In the unnamed code, we ran LDA calculations on 8 crystals with the cubic Laves structure. The table holds the resulting density and volume per atom. Unlike the other columns, the mean atomic mass comes straight from the formula and not from the calculations.

| crystal | mean atomic mass (u) | density (g/cm³) | volume per atom (Å³) |
|---|---|---|---|
| Au2Bi | 201 | 16.381 | 20.37 |
| SrIr2 | 157 | 14.387 | 18.16 |
| HfV2 | 93 | 10.252 | 15.14 |
| YRh2 | 98 | 9.734 | 16.76 |
| TiCo2 | 55 | 8.061 | 11.38 |
| Ti2Co | 52 | 6.348 | 13.49 |
| TiBe2 | 22 | 3.505 | 10.41 |
| ScAl2 | 33 | 3.174 | 17.25 |

The volume per atom ranges from 10.41 Å³ for TiBe2 to 20.37 Å³ for Au2Bi. As a tendency, a crystal with a higher mean atomic mass also has a larger volume per atom. HfV2 and ScAl2 go against this tendency. The mean atomic mass is 93 u for HfV2 and 33 u for ScAl2, so it is higher for HfV2, but the volume per atom of HfV2 is smaller: 15.14 Å³ compared with 17.25 Å³. The 3 crystals that contain titanium have a mean volume per atom of 11.76 Å³, the others one of 17.54 Å³.